# Point defects in crystals that contain nitrogen: maximum shift of a host atom, defect formation energy and outward shift of the neighbours

Here we compare 12 point defects in crystals that contain nitrogen. We calculate their maximum shift of a host atom, defect formation energy and outward shift of the neighbours with PBEsol, using VASP.

```
crystal   crystal structure                                                                                defect  max. shift of a host atom (Å)  defect formation energy (eV)  mean outward shift of neighbours (Å)
GaAl3N4                P3m1                                     Ga-on-Al antisite (site 1 of 3), cell of 32 atoms                          0.053                          1.82                                 0.042
Ge3N4                  P31c                                             N vacancy (site 1 of 4), cell of 27 atoms                          0.128                          2.89                                −0.076
Si5GeN8                  Pm                                            Si vacancy (site 3 of 5), cell of 27 atoms                          0.176                         11.78                                 0.150
ZrHfN2               P4/mmm                                                   Hf-on-Zr antisite, cell of 32 atoms                          0.036                         −0.09                                −0.036
Al2PN                   R3m                                                           N vacancy, cell of 27 atoms                          0.565                          3.52                                 0.049
Ti2CN                P4/mmm                                    Ti vacancy (next to 4 C and 2 N), cell of 31 atoms                          0.073                          6.78                                 0.049
Zr3Ge3N8               R-3m                                            Zr vacancy (4-fold site), cell of 27 atoms                          0.334                         10.58                                 0.269
YSc2InN4              I-4m2  Sc vacancy (site 1 of 2), +2.25% biaxial strain in the (001) plane, cell of 31 atoms                          0.201                          9.00                                 0.198
Al7GaN8                  Cm                                             N vacancy (site 5 of 8), cell of 31 atoms                          0.075                          5.89                                −0.036
Ta2W2CN                P2/m                                                           N vacancy, cell of 23 atoms                          0.045                          2.23                                −0.019
AlGa5N6                  Cm                                             N vacancy (site 1 of 6), cell of 35 atoms                          0.111                          4.89                                −0.038
GaAlN2                   Pm                                     Ga-on-Al antisite (site 2 of 4), cell of 32 atoms                          0.051                          1.79                                 0.045
```

The maximum shift of a host atom ranges from 0.036 Å for the Hf-on-Zr antisite in ZrHfN2 to 0.565 Å for the N vacancy in Al2PN. Crystals with a larger maximum shift of a host atom mostly have a higher defect formation energy as well. The N vacancy in Ge3N4 and the Ti vacancy in Ti2CN break the tendency. The maximum shift of a host atom is larger for the N vacancy in Ge3N4 (0.128 Å, against 0.073 Å), while the defect formation energy is lower for the N vacancy in Ge3N4 (2.89 eV, against 6.78 eV). The defects are neutral, and their energies refer to atoms exchanged with the pure elements.